**Calculated elastic constant C12, transverse speed of sound and elastic constant C11 for crystals of space group P-3m1**

The table below lists 15 crystals of space group P-3m1. For each crystal it gives the elastic constant C12, transverse speed of sound and elastic constant C11. All values were calculated with PBEsol in GPAW.

```
crystal   C12 (GPa)  transverse speed of sound (km/s)  C11 (GPa)
SnPb2Se3         26                               2.0      92.36
Cd2SnS3          55                               2.3     118.08
CaCd2Sb2         35                               1.8      85.38
Al3Cu            69                               3.0     138.81
Ba3As2S8         31                               2.1      57.46
InAuPd2         123                               1.6     151.16
TaNb2C3         164                               4.7     611.89
CaCd2P2          44                               2.8     128.99
Ta2NbC3         173                               4.2     619.42
TiAlWC           56                               3.8     308.87
MnZnSe2          58                               1.8      98.65
CaCd2As2         40                               2.3     110.75
LiIrS2           68                               2.5     204.54
TiTaN2          146                               4.5     560.55
Y2Se3            56                               1.7      79.29
```

Which crystal has the highest elastic constant C12? The answer is Ta2NbC3, with 173 GPa. The lowest elastic constant C12 is found for SnPb2Se3, with 26 GPa. The elastic constant C11 and the elastic constant C12 tend to move together. Where the elastic constant C11 is higher, the elastic constant C12 is usually higher too. A few crystals may not follow this.

Be careful with this trend. For CaCd2As2, the elastic constant C11 is 110.75 GPa and the elastic constant C12 is 40 GPa. For Y2Se3, the elastic constant C11 is 79.29 GPa and the elastic constant C12 is 56 GPa. Here the higher elastic constant C11 comes with an elastic constant C12 that is lower. The same kind of exception appears with CaCd2P2 and MnZnSe2. With 128.99 GPa, CaCd2P2 has the higher elastic constant C11 of the two, since MnZnSe2 has 98.65 GPa. Its elastic constant C12, however, is lower. It is 44 GPa for CaCd2P2 and 58 GPa for MnZnSe2. In CaCd2P2 44 GPa, CaCd2As2 40 GPa, CaCd2Sb2 35 GPa, the other elements stay the same. Only one element moves down a group. The elastic constant C12 goes down at every step of this series.